## The density of states near the Fermi level and Fermi velocity of crystals of the CdI2 type

Calculations with LDA (VWN) in FLEUR gave the density of states near the Fermi level and Fermi velocity of 12 crystals of the CdI2 type. These values are collected in the table. Relaxation of the structures was done first, with rev-vdW-DF2.

| crystal | DOS within 0.2 eV of the Fermi level (states/eV per atom) | mean Fermi velocity (×10⁵ m/s) |
|---|---|---|
| FeCl2 | 0.831 | 1.38 |
| MoTe2 | 0.388 | 3.30 |
| GeSe2 | 0.342 | 3.39 |
| FeI2 | 1.271 | 0.85 |
| CrSe2 | 0.617 | 3.40 |
| FeBr2 | 1.016 | 1.09 |
| CrS2 | 0.740 | 2.41 |
| VSe2 | 0.809 | 2.99 |
| VS2 | 0.714 | 3.24 |
| TiSe2 | 0.324 | 3.93 |
| TaSe2 | 0.518 | 5.31 |
| MnTe2 | 0.765 | 3.57 |

TaSe2 has the highest Fermi velocity in the table, at 5.31 ×10⁵ m/s. FeI2 has the lowest, at 0.85 ×10⁵ m/s. The density of states near the Fermi level tends to fall as the Fermi velocity rises. It is mostly lower where the Fermi velocity is higher. Check MnTe2 and MoTe2 for yourself. MnTe2 has the higher Fermi velocity (3.57 ×10⁵ m/s, against 3.30 ×10⁵ m/s for MoTe2), yet its density of states near the Fermi level (0.765 states/eV per atom) is higher than that of MoTe2 (0.388 states/eV per atom).